# Results for crystals that contain titanium: maximum zone-centre phonon frequency without LO shift, formation energy and volume per atom

Listed below are the maximum zone-centre phonon frequency without LO shift, formation energy and volume per atom of 14 crystals that contain titanium, as calculated with SevenNet-l3i5 using SevenNet. Whether every one of these crystals can be synthesised cannot be determined from such calculations, and some are known only as hypothetical structures.

```
crystal      structure  max. phonon at Γ, no LO shift (cm⁻¹)  formation energy (eV/atom)  volume per atom (Å³)
TiAlBi2O6         C2/m                                626.33                     -2.0032                11.918
Ba2SrTi3O9        Amm2                                747.75                     -3.1071                13.141
NaScTi2O6       P4/mmm                                858.35                     -2.7707                11.376
Ti3NbN4          Pm-3m                                541.04                     -1.5588                10.008
TiRuPb2O6         I4/m                                759.26                     -1.6236                12.577
HfTiBr6          Fm-3m                                213.27                     -1.2566                36.253
TiNb3Ru4          Cmmm                                208.19                     -0.3422                15.701
Ca3HfTiO7         I4mm                                727.12                     -3.1180                13.313
Ti2TaW           F-43m                                216.67                     -0.1116                17.011
LiLaTi2O6       P4/mmm                                772.23                     -3.0085                11.852
BaTiTe3       P6_3/mmc                                194.31                     -1.1313                31.364
TiWN               R3m                                510.21                     -0.7212                11.946
Zr3Hf2Ti3N8       P2/m                                551.96                     -1.7206                11.196
HfTi3TaN5          R3m                                549.72                     -1.6089                10.282
```

Where the maximum zone-centre phonon frequency without LO shift is higher, the formation energy is mostly lower. One deviation from the trend is found when NaScTi2O6 is compared with Ca3HfTiO7: with a higher maximum zone-centre phonon frequency without LO shift (858.35 cm⁻¹ against 727.12 cm⁻¹), NaScTi2O6 nevertheless has a formation energy that is higher (-2.7707 eV/atom against -3.1180 eV/atom). Another deviation is observed for Ti2TaW and BaTiTe3. The higher maximum zone-centre phonon frequency without LO shift is obtained for Ti2TaW (216.67 cm⁻¹, against 194.31 cm⁻¹ for BaTiTe3), but the formation energy of Ti2TaW, -0.1116 eV/atom, is higher than the value of -1.1313 eV/atom obtained for BaTiTe3. The formation energy ranges from -3.1180 eV/atom for Ca3HfTiO7 to -0.1116 eV/atom for Ti2TaW. Although the maximum zone-centre phonon frequencies without LO shift of TiRuPb2O6 and LiLaTi2O6 are almost equal, at 759.26 cm⁻¹ and 772.23 cm⁻¹, their formation energies are clearly different, at -1.6236 eV/atom and -3.0085 eV/atom. Averaged over the 6 crystals that contain oxygen, the formation energy is -2.6052 eV/atom. For the other crystals, the average is -1.0564 eV/atom.